The table lists the mean nearest-neighbour distance and band gap of 9 single layers. All values were calculated with PBE in VASP.

```
crystal     mean nearest-neighbour distance (Å)  band gap (eV)
Nb2NiS5                                    2.35            0.0
V2NiS5                                     2.27            0.0
NbMoTe2Se2                                 2.63            0.0
InSb3Te6                                   3.01            0.3
Bi2Sb2Te5S                                 2.95            0.8
Sn4Se5S3                                   2.66            0.8
SnPbSe2                                    2.78            1.1
TaReS4                                     2.41            1.2
Mo2TeSeS2                                  2.49            1.3
```

For these crystals, the band gap does not follow the mean nearest-neighbour distance in any clear way. InSb3Te6 has the largest mean nearest-neighbour distance in the table, at 3.01 Å. V2NiS5 has the smallest mean nearest-neighbour distance, at 2.27 Å.